# Maximum shift of a host atom, defect formation energy and outward shift of the neighbours of arsenic vacancies

Below are maximum shift of a host atom, defect formation energy and outward shift of the neighbours of 14 arsenic vacancies. All values were calculated in VASP with PBEsol.

```
crystal,crystal structure,defect,max. shift of a host atom (Å),defect formation energy (eV),mean outward shift of neighbours (Å)
AlGa7As6P2,R3,"As vacancy (next to 1 Al and 3 Ga), cell of 31 atoms",1.0,2.18,-0.068
AlIn7Sb2As6,Pm,"As vacancy (site 6 of 6), cell of 31 atoms",0.7,2.20,-0.119
Ga2InAs2N,P3m1,"As vacancy (next to 4 Ga), cell of 23 atoms",0.7,2.53,-0.153
Al2In3SbAs4,R3m,"As vacancy (site 2 of 4), cell of 29 atoms",0.6,2.20,-0.432
Al2Ga2InAs5,R3m,"As vacancy (next to 1 Al and 3 In), cell of 29 atoms",0.6,1.94,-0.377
B4AsN3,Pmm2,"As vacancy, cell of 31 atoms",0.5,-1.20,-0.126
Al3InAsN3,P3m1,"As vacancy, +3% biaxial strain in the (0001) plane, cell of 31 atoms",0.5,1.00,-0.074
Ga2AsN,R3m,"As vacancy, cell of 27 atoms",0.5,0.08,-0.215
Al2GaAs2P,P3m1,"As vacancy (next to 1 Al and 3 Ga), cell of 23 atoms",0.4,3.09,-0.177
GaIn3AsP3,R3m,"As vacancy, cell of 31 atoms",0.3,2.11,-0.218
RbZn4As3,P4/mmm,"As vacancy (8-fold site), cell of 31 atoms",0.3,1.44,-0.251
Pd2As,P-62m,"As vacancy (site 2 of 2), cell of 26 atoms",0.2,0.54,-0.082
Ga4AsN3,P-43m,"As vacancy, cell of 31 atoms",0.2,0.78,-0.209
Nb2AsP,Imm2,"As vacancy, −0.75% biaxial strain in the (001) plane, cell of 35 atoms",0.0,3.92,-0.021
```

Across the table, outward shift of the neighbours and defect formation energy vary without a clear relation. The As vacancy in Nb2AsP has the largest outward shift of the neighbours (-0.021 Å), the As vacancy in Al2In3SbAs4 the smallest outward shift of the neighbours (-0.432 Å).

The energies given are for neutral defects, taking the pure elements as the source and sink of atoms.